This brief covers 6 films with (110) faces. For each, it gives maximum atomic spin moment, density of states near the Fermi level and work function. The values come from LDA calculations run in GPAW.

| crystal | crystal structure | film | max. spin moment of an atom (μB) | DOS within 0.2 eV of the Fermi level (states/eV per atom) | work function (eV) |
|---|---|---|---|---|---|
| MnZnS2(110) | P4/mmm | 7.3 Å | 3.9 | 0.42 | 4.445 |
| Mn5Ga3Pt2(110) | – | 9 Å, Pt at the surface | 3.4 | 0.70 | 5.147 |
| MnZn2Ni(110) | P4/mmm | 3.7 Å | 3.0 | 0.70 | 4.699 |
| MnGa(110) | P4/mmm | 9.4 Å | 2.5 | 0.66 | 4.673 |
| MnCrGe2(110) | Heusler | 4.1 Å | 2.3 | 0.76 | 4.889 |
| CeY2Te3(110) | – | 8 Å, Y at the surface | 0.7 | 2.25 | 3.336 |

MnZnS2(110) has the largest maximum atomic spin moment in the table: 3.9 μB. CeY2Te3(110) has the smallest: 0.7 μB. Sorting by maximum atomic spin moment roughly reverses the order by density of states near the Fermi level. The crystals with a larger maximum atomic spin moment mostly show a lower density of states near the Fermi level. Mn5Ga3Pt2(110) goes against this trend. Its maximum atomic spin moment is larger than that of MnGa(110), 3.4 μB against 2.5 μB. Yet its density of states near the Fermi level is higher, 0.70 states/eV per atom against 0.66 states/eV per atom.